The table lists the distance to the site's neighbours, substitution energy, change in volume per atom and density of states near the Fermi level of 17 silver-doped crystals. All values were calculated with r2SCAN in the unnamed plane-wave code.

```
crystal   crystal structure                      defect  mean distance to neighbours (Å)  substitution energy (eV)  change in volume (%)  DOS within 0.4 eV of the Fermi level (states/eV per atom)
MgPd2Pt5             I4/mmm  Ag-doped, cell of 32 atoms                            2.808                     0.182                 0.441                                                      0.867
Pt3Ru2                 R-3m  Ag-doped, cell of 35 atoms                            2.801                     0.229                 0.252                                                      0.990
InPd              CsCl type  Ag-doped, cell of 32 atoms                            2.892                     0.302                −0.591                                                      0.313
In2AuSn2               C222  Ag-doped, cell of 30 atoms                            2.899                     0.648                 0.252                                                      0.383
NiSi2              fluorite  Ag-doped, cell of 24 atoms                            2.473                     0.718                 0.808                                                      0.211
TiAlCu2             Heusler  Ag-doped, cell of 32 atoms                            2.674                     0.799                 1.488                                                      0.411
TiAu                 P4/nmm  Ag-doped, cell of 32 atoms                            2.988                     0.812                −0.020                                                      0.533
Au2PdSn3               R-3c  Ag-doped, cell of 24 atoms                            2.878                     1.137                 1.397                                                      0.341
TaPd3                I4/mmm  Ag-doped, cell of 36 atoms                            2.802                     1.217                 0.377                                                      0.376
Y3Pt4                   R-3  Ag-doped, cell of 28 atoms                            2.925                     1.879                 0.499                                                      0.442
NiPdSi2              Pmn2_1  Ag-doped, cell of 32 atoms                            2.628                     2.317                 0.787                                                      0.290
Ta2Si                I4/mcm  Ag-doped, cell of 24 atoms                            3.028                     2.360                 0.052                                                      0.513
RuO2               P4_2/mnm  Ag-doped, cell of 24 atoms                            2.166                     2.956                 2.427                                                      0.520
ZrTi3Si4                 Pm  Ag-doped, cell of 32 atoms                            2.710                     3.435                 0.999                                                      0.418
CoNi3Si8               Cmmm  Ag-doped, cell of 24 atoms                            2.491                     3.969                 4.720                                                      0.232
RuSi              CsCl type  Ag-doped, cell of 32 atoms                            2.601                     4.219                 1.662                                                      0.253
Ru2B3              P6_3/mmc  Ag-doped, cell of 40 atoms                            2.279                     4.446                 1.247                                                      0.216
```

Crystals with a larger change in volume per atom mostly have a smaller distance to the site's neighbours. The tendency has exceptions. Compare Ag-doped TiAlCu2 with Ag-doped NiSi2. The change in volume per atom of Ag-doped TiAlCu2 is larger, at 1.488 % versus 0.808 %. Its distance to the site's neighbours, at 2.674 Å versus 2.473 Å, is larger all the same. Ag-doped Au2PdSn3 and Ag-doped NiPdSi2 form a further exception. Ag-doped Au2PdSn3 has the larger change in volume per atom, 1.397 % against 0.787 %, yet its distance to the site's neighbours is larger, 2.878 Å against 2.628 Å. Averaged over the 3 crystals that contain nickel, the change in volume per atom is 2.105 %. Averaged over all others, it is 0.749 %. Of all entries, Ag-doped CoNi3Si8 shows the largest change in volume per atom (4.720 %). The smallest change in volume per atom belongs to Ag-doped InPd (−0.591 %). Defect energies refer to neutral defects. The reference for added or removed atoms is the pure elements.